The effective hole mass, mean nearest-neighbour distance and effective electron mass were calculated for 6 crystals that contain carbon. The method is PBEsol. The program is VASP. The mean atomic mass is not a calculated result. It follows from the formula.

```json
[
  {"crystal": "CsLuScAsC", "structure": "P4_2mc", "hole mass (mₑ)": 0.7, "mean nearest-neighbour distance (Å)": 2.61, "mean atomic mass (u)": 88, "electron mass (mₑ)": 2.129},
  {"crystal": "Si3Ge2PbC6", "structure": "P31m", "hole mass (mₑ)": 0.5, "mean nearest-neighbour distance (Å)": 1.93, "mean atomic mass (u)": 42, "electron mass (mₑ)": 0.398},
  {"crystal": "Si4PbC5", "structure": "I-4", "hole mass (mₑ)": 0.5, "mean nearest-neighbour distance (Å)": 1.92, "mean atomic mass (u)": 38, "electron mass (mₑ)": 0.342},
  {"crystal": "NbAlC2", "structure": "P6_3mc", "hole mass (mₑ)": 0.7, "mean nearest-neighbour distance (Å)": 2.02, "mean atomic mass (u)": 36, "electron mass (mₑ)": 0.497},
  {"crystal": "Sc2CS", "structure": "R3m", "hole mass (mₑ)": 1.1, "mean nearest-neighbour distance (Å)": 2.20, "mean atomic mass (u)": 33, "electron mass (mₑ)": 1.533},
  {"crystal": "Li6SeC", "structure": "R-3m", "hole mass (mₑ)": 0.4, "mean nearest-neighbour distance (Å)": 2.18, "mean atomic mass (u)": 17, "electron mass (mₑ)": 0.436}
]
```

The mean nearest-neighbour distance ranges from 1.92 Å for Si4PbC5 to 2.61 Å for CsLuScAsC. The effective electron mass and the mean nearest-neighbour distance tend to rise together. A larger effective electron mass mostly goes with a larger mean nearest-neighbour distance. Compare NbAlC2 and Li6SeC. NbAlC2 has a larger effective electron mass, 0.497 mₑ against 0.436 mₑ. Yet its mean nearest-neighbour distance is smaller, 2.02 Å against 2.18 Å.